The entries in the table are the band gaps of 11 crystals that contain indium, computed with HSE06 in VASP. Before these calculations, the structures were relaxed with a different method, PBE. The mean atomic mass is simply obtained from the formula, whereas the other values come from the calculations.

\begin{tabular}{lrr}
\hline
crystal & mean atomic mass (u) & band gap (eV) \\
\hline
InCuSe2 (P-4m2) & 84 & 0.577 \\
InAgO (half-Heusler) & 80 & 0.000 \\
Cs2InBiBr6 (Fm-3m) & 107 & 1.303 \\
Sc2InN3 (Immm) & 41 & 2.261 \\
Al3InN4 (Cmmm) & 31 & 4.190 \\
YAl2InN4 (P3m1) & 39 & 2.470 \\
Al3InSb2P2 (Pmm2) & 63 & 1.064 \\
In4As3P (P3m1) & 89 & 0.407 \\
GaIn3O6 (R3) & 51 & 2.686 \\
In2AgAuI2N2 (C2) & 102 & 0.689 \\
MgSc4HfIn2O12 (C2) & 40 & 4.210 \\
\hline
\end{tabular}

The largest band gap in the table belongs to MgSc4HfIn2O12 (4.210 eV), the smallest to InAgO (0.000 eV). As a rule, though not always, a crystal with a larger band gap has a lower mean atomic mass. Cs2InBiBr6 and InAgO go against this trend. Cs2InBiBr6 has the larger band gap of the two (1.303 eV against 0.000 eV), yet its mean atomic mass, 107 u, is higher than that of InAgO, 80 u.